The volume per atom and elastic constant C44 in the following table are calculated values. They were obtained with PBE in GPAW for 7 crystals with the Heusler structure that contain cadmium.

```
crystal  volume per atom (Å³)  C44 (GPa)
Li2LaCd                23.397          9
NaGa2Cd                21.254         15
MgCd2Ag                20.029         40
ZrCdCu2                16.419         73
CdAg2Ge                19.256         13
CdFeCo2                13.244         89
Li2CdPb                20.141         31
```

Of all crystals in the table, Li2LaCd has the largest volume per atom (23.397 Å³), and CdFeCo2 has the smallest volume per atom (13.244 Å³). If you compare the elastic constant C44 and the volume per atom column, you will see that a higher elastic constant C44 mostly goes with a smaller volume per atom. One exception is Li2CdPb, whose elastic constant C44 of 31 GPa is higher than the 13 GPa of CdAg2Ge, whilst its volume per atom, 20.141 Å³, is larger than 19.256 Å³.